### The band gap, effective hole mass and effective electron mass of crystals that contain selenium, as calculated

Here are 6 crystals that contain selenium with their band gap, effective hole mass and effective electron mass, calculated with revPBE+D3(BJ) using VASP 6.6.1. All structures had been relaxed beforehand with PBE+D3(BJ).

```
crystal            band gap (eV)  hole mass (mₑ)  electron mass (mₑ)
Ga2TeSe (R3m)                0.3            0.14               0.085
CdSbSe3 (C2/m)               0.5            0.30               0.119
ZnSnSe2 (R3m)                0.5            0.36               0.346
Ga2SeS (P-6m2)               1.1            0.31               0.171
As2Se3 (C2/m)                0.5            0.26               0.211
GaIn3Se2S2 (P3m1)            0.6            0.26               0.135
```

There is a tendency for a larger effective electron mass to come with a larger effective hole mass. As2Se3 doesn't follow this. Its effective electron mass is larger than that of CdSbSe3 (0.211 mₑ against 0.119 mₑ), yet its effective hole mass, 0.26 mₑ, is smaller than the 0.30 mₑ of CdSbSe3. Averaged over the 3 crystals that contain gallium, the effective electron mass comes to 0.130 mₑ. For the rest it is 0.225 mₑ.

Keep in mind that revPBE+D3(BJ) tends to give band gaps smaller than those measured.